# Table of single layers with their mean nearest-neighbour distance, electron affinity, ionisation energy and band gap

The table below lists the mean nearest-neighbour distance, electron affinity, ionisation energy and band gap of 10 single layers, all calculated with PBEsol in Quantum ESPRESSO 7.5.

```json
[
  {"crystal": "MgI2", "mean nearest-neighbour distance (Å)": 2.910, "electron affinity (eV)": 2.8, "ionisation energy (eV)": 6.388, "band gap (eV)": 3.61},
  {"crystal": "MoS3", "mean nearest-neighbour distance (Å)": 2.189, "electron affinity (eV)": 5.6, "ionisation energy (eV)": 6.096, "band gap (eV)": 0.53},
  {"crystal": "HgGeCl6", "mean nearest-neighbour distance (Å)": 2.356, "electron affinity (eV)": 5.0, "ionisation energy (eV)": 7.440, "band gap (eV)": 2.47},
  {"crystal": "NaScI4", "mean nearest-neighbour distance (Å)": 2.900, "electron affinity (eV)": 4.6, "ionisation energy (eV)": 6.093, "band gap (eV)": 1.53},
  {"crystal": "Ge3Sb2O9", "mean nearest-neighbour distance (Å)": 1.782, "electron affinity (eV)": 2.3, "ionisation energy (eV)": 6.427, "band gap (eV)": 4.08},
  {"crystal": "NaInI4", "mean nearest-neighbour distance (Å)": 2.938, "electron affinity (eV)": 4.8, "ionisation energy (eV)": 6.269, "band gap (eV)": 1.48},
  {"crystal": "Ta2MoS6", "mean nearest-neighbour distance (Å)": 2.423, "electron affinity (eV)": 5.7, "ionisation energy (eV)": 5.905, "band gap (eV)": 0.21},
  {"crystal": "B3PN2", "mean nearest-neighbour distance (Å)": 1.537, "electron affinity (eV)": 2.7, "ionisation energy (eV)": 4.710, "band gap (eV)": 2.00},
  {"crystal": "NiRuCl6", "mean nearest-neighbour distance (Å)": 2.276, "electron affinity (eV)": 5.8, "ionisation energy (eV)": 6.265, "band gap (eV)": 0.43},
  {"crystal": "ZnBr2", "mean nearest-neighbour distance (Å)": 2.599, "electron affinity (eV)": 3.5, "ionisation energy (eV)": 6.942, "band gap (eV)": 3.47}
]
```

Of all the crystals listed, Ge3Sb2O9 has the largest band gap and Ta2MoS6 the smallest band gap: 4.08 eV and 0.21 eV, respectively. The electron affinity and the band gap tend to move in opposite directions here. Where the electron affinity is larger, the band gap is usually smaller. One exception is HgGeCl6 compared with NaScI4: the electron affinity of HgGeCl6 is larger (5.0 eV against 4.6 eV), but its band gap is larger, at 2.47 eV against 1.53 eV. A further case is ZnBr2 versus B3PN2: with 3.5 eV against 2.7 eV, ZnBr2 has a larger electron affinity, but with 3.47 eV against 2.00 eV, its band gap is larger.